Computed mean nearest-neighbour distance, band gap and formation energy in a set of crystals that contain zinc

The table below lists mean nearest-neighbour distance, band gap and formation energy for 13 crystals that contain zinc, calculated with r2SCAN in VASP. The mean atomic mass requires no calculation of the kind described here. It is fixed by the formula.

```json
[
  {"crystal": "ZnPd", "structure": "P4/mmm", "mean atomic mass (u)": 86, "mean nearest-neighbour distance (Å)": 2.6440, "band gap (eV)": 0.0, "formation energy (eV/atom)": -0.5896},
  {"crystal": "Zn2SnPbSb2As2", "structure": "C2", "mean atomic mass (u)": 106, "mean nearest-neighbour distance (Å)": 2.5778, "band gap (eV)": 0.0, "formation energy (eV/atom)": -0.1089},
  {"crystal": "Zn3Cd3Te4SeS", "structure": "P1", "mean atomic mass (u)": 96, "mean nearest-neighbour distance (Å)": 2.5732, "band gap (eV)": 0.7, "formation energy (eV/atom)": -0.6044},
  {"crystal": "Zn2Al3", "structure": "P-3m1", "mean atomic mass (u)": 42, "mean nearest-neighbour distance (Å)": 2.5727, "band gap (eV)": 0.0, "formation energy (eV/atom)": 0.1546},
  {"crystal": "Zn4Hg5Te6S3", "structure": "P1", "mean atomic mass (u)": 118, "mean nearest-neighbour distance (Å)": 2.5610, "band gap (eV)": 0.0, "formation energy (eV/atom)": -0.3587},
  {"crystal": "Zn2GaAgS4", "structure": "Aem2", "mean atomic mass (u)": 55, "mean nearest-neighbour distance (Å)": 2.3174, "band gap (eV)": 1.2, "formation energy (eV/atom)": -0.7787},
  {"crystal": "ZnCd5O6", "structure": "P-3m1", "mean atomic mass (u)": 60, "mean nearest-neighbour distance (Å)": 2.3133, "band gap (eV)": 0.2, "formation energy (eV/atom)": -1.2878},
  {"crystal": "MgZn3Cl8", "structure": "P1", "mean atomic mass (u)": 42, "mean nearest-neighbour distance (Å)": 2.2779, "band gap (eV)": 5.0, "formation energy (eV/atom)": -1.5322},
  {"crystal": "ZrHfZn2O6", "structure": "Fm-3m", "mean atomic mass (u)": 50, "mean nearest-neighbour distance (Å)": 2.1911, "band gap (eV)": 0.0, "formation energy (eV/atom)": -2.1849},
  {"crystal": "ZnCuS4", "structure": "P2_1/c", "mean atomic mass (u)": 43, "mean nearest-neighbour distance (Å)": 2.1800, "band gap (eV)": 0.0, "formation energy (eV/atom)": -0.3506},
  {"crystal": "MgZnO2", "structure": "P-4m2", "mean atomic mass (u)": 30, "mean nearest-neighbour distance (Å)": 1.9673, "band gap (eV)": 2.5, "formation energy (eV/atom)": -2.2814},
  {"crystal": "Mg5ZnAl4N8", "structure": "P1", "mean atomic mass (u)": 23, "mean nearest-neighbour distance (Å)": 1.9460, "band gap (eV)": 3.0, "formation energy (eV/atom)": -1.1010},
  {"crystal": "Zn4Si3GeN8", "structure": "P1", "mean atomic mass (u)": 33, "mean nearest-neighbour distance (Å)": 1.8209, "band gap (eV)": 3.6, "formation energy (eV/atom)": -0.8425}
]
```

The data show that a higher mean atomic mass is usually found alongside a larger mean nearest-neighbour distance. An exception is found in ZnPd and Zn4Hg5Te6S3: the mean nearest-neighbour distance of ZnPd is larger (2.6440 Å against 2.5610 Å), but its mean atomic mass of 86 u is lower than the 118 u of Zn4Hg5Te6S3.

Among these crystals the mean nearest-neighbour distance is largest for ZnPd (2.6440 Å) and smallest for Zn4Si3GeN8 (1.8209 Å). With a mean nearest-neighbour distance of 2.5778 Å, Zn2SnPbSb2As2 is close to Zn2Al3 (2.5727 Å). The mean atomic mass of the two is nonetheless quite different, 106 u for Zn2SnPbSb2As2 and 42 u for Zn2Al3.

Whether each of these crystals can actually be prepared is not established by such calculations. Some are known only as computed structures.